# Crystals of space group Pmn2_1 that contain silicon: calculated shear modulus and lattice parameter a

Using PET-OMAD-S calculations run in UPET 0.3.1, the shear modulus and lattice parameter a were determined for 13 crystals of space group Pmn2_1 that contain silicon. The results are shown below.

| crystal | shear modulus (GPa) | a (Å) |
|---|---|---|
| Ru2SiGe | 102.77 | 2.99 |
| PtIrSi2 | 86.62 | 3.55 |
| ScVSi2 | 84.43 | 3.62 |
| ScNbSi2 | 82.60 | 3.67 |
| HfPtSi2 | 61.94 | 4.10 |
| AgIrSi2 | 59.96 | 3.56 |
| PdPtSiGe | 57.65 | 3.56 |
| TaPtSi2 | 50.28 | 4.34 |
| Sc2Ru2SiGe | 46.76 | 4.16 |
| Si2Ge3Sn | 35.60 | 4.05 |
| Si6GeSn4C | 33.48 | 4.00 |
| Si2Ge3Pb | 31.11 | 4.09 |
| SiGe2Pb | 26.78 | 4.16 |

Sorting the crystals by lattice parameter a reveals a general tendency for the shear modulus to be lower where the lattice parameter a is larger. The trend does not hold for every pair. For TaPtSi2 the lattice parameter a is 4.34 Å, larger than the 4.09 Å of Si2Ge3Pb, but the shear modulus of TaPtSi2 is 50.28 GPa, which is higher than the 31.11 GPa found for Si2Ge3Pb. At 102.77 GPa, the shear modulus of Ru2SiGe is highest among these crystals, and at 26.78 GPa, that of SiGe2Pb is lowest. For the 7 crystals that contain germanium, the shear modulus averages 47.74 GPa. The remaining entries average 70.97 GPa.